A survey of formation energy and lattice parameter a in crystals of space group Imm2 that contain sulfur

The table summarizes PBE+D3(BJ) results from SIESTA for the formation energy and lattice parameter a of 7 crystals of space group Imm2 that contain sulfur.

| crystal | formation energy (eV/atom) | a (Å) |
|---|---|---|
| Na2Bi2SO3 | −1.197 | 4.739 |
| Ag2Bi2SO3 | −0.588 | 4.623 |
| Li2Bi2SO3 | −1.234 | 4.587 |
| Hg7Se6S | −0.264 | 4.358 |
| Cd7Se6S | −0.556 | 4.311 |
| Mg7Se6S | −1.275 | 4.183 |
| Zn7Se6S | −0.620 | 4.004 |

Among these crystals, Na2Bi2SO3 has the largest lattice parameter a at 4.739 Å, while Zn7Se6S has the smallest at 4.004 Å. We find no consistent pattern linking the formation energy to the lattice parameter a in this table. For the series Zn7Se6S 4.004 Å, Cd7Se6S 4.311 Å, Hg7Se6S 4.358 Å, where only one element changes down a group, the lattice parameter a goes up at every step.